## Computed values for crystals of the WC type: minimum optical phonon frequency, lattice parameter c and elastic constant C33

The following table contains the minimum optical phonon frequency, lattice parameter c and elastic constant C33 of 8 crystals of the WC type. None of the values are measured. They were obtained from calculations with PET-MAD-S 1.6 in UPET 0.3.1.

<table>
<tr><th>crystal</th><th>min. optical phonon at Γ (cm⁻¹)</th><th>c (Å)</th><th>C33 (GPa)</th></tr>
<tr><td>NbN</td><td>499</td><td>2.88</td><td>637.5</td></tr>
<tr><td>WN</td><td>398</td><td>2.88</td><td>633.6</td></tr>
<tr><td>CrN</td><td>388</td><td>2.59</td><td>667.9</td></tr>
<tr><td>TaP</td><td>345</td><td>3.32</td><td>366.9</td></tr>
<tr><td>MoP</td><td>342</td><td>3.20</td><td>441.0</td></tr>
<tr><td>WP</td><td>327</td><td>3.19</td><td>486.6</td></tr>
<tr><td>TiCu</td><td>132</td><td>4.39</td><td>243.4</td></tr>
<tr><td>AuRu</td><td>85</td><td>4.58</td><td>275.3</td></tr>
</table>

The highest elastic constant C33 in the table belongs to CrN (667.9 GPa), while TiCu has the lowest (243.4 GPa). The lattice parameter c and the elastic constant C33 tend to move in opposite directions: most crystals with a larger lattice parameter c have a lower elastic constant C33.

Not every pair follows this rule. With 4.58 Å against 4.39 Å, AuRu has a larger lattice parameter c than TiCu, but its elastic constant C33 is higher: 275.3 GPa compared with 243.4 GPa. If the table is divided into the 3 crystals that contain nitrogen and the others, the mean elastic constant C33 of the two groups is 646.3 GPa and 362.6 GPa respectively.